### Results for crystals that contain sulfur: elastic constant C44, minimum optical phonon frequency, mean nearest-neighbour distance and formation energy

Here are the elastic constant C44, minimum optical phonon frequency, mean nearest-neighbour distance and formation energy of 6 crystals that contain sulfur. None of these values is taken from experiment: each comes from my own PBE calculation in GPAW 26.7.0.

```
crystal,C44 (GPa),min. optical phonon at Γ (cm⁻¹),mean nearest-neighbour distance (Å),formation energy (eV/atom)
SrMgS2 (R-3m),37,128.8,2.77,-1.734
LiAlS2 (R3m),13,88.7,2.25,-1.149
Zn2SeS (P-4m2),41,78.4,2.40,-0.758
Zn3Te2S (I-4m2),32,51.1,2.54,-0.537
Cs4SnS4 (P-43m),4,24.9,2.93,-1.002
Cu3AuSO (R3m),5,22.8,1.96,-0.188
```

Crystals with a higher elastic constant C44 mostly have a higher minimum optical phonon frequency as well. One counterexample is Zn2SeS compared with SrMgS2. Its elastic constant C44 is higher (41 GPa versus 37 GPa), while its minimum optical phonon frequency is lower (78.4 cm⁻¹ versus 128.8 cm⁻¹). Among these crystals, the elastic constant C44 of Zn2SeS is highest, at 41 GPa, while that of Cs4SnS4 is lowest, at 4 GPa.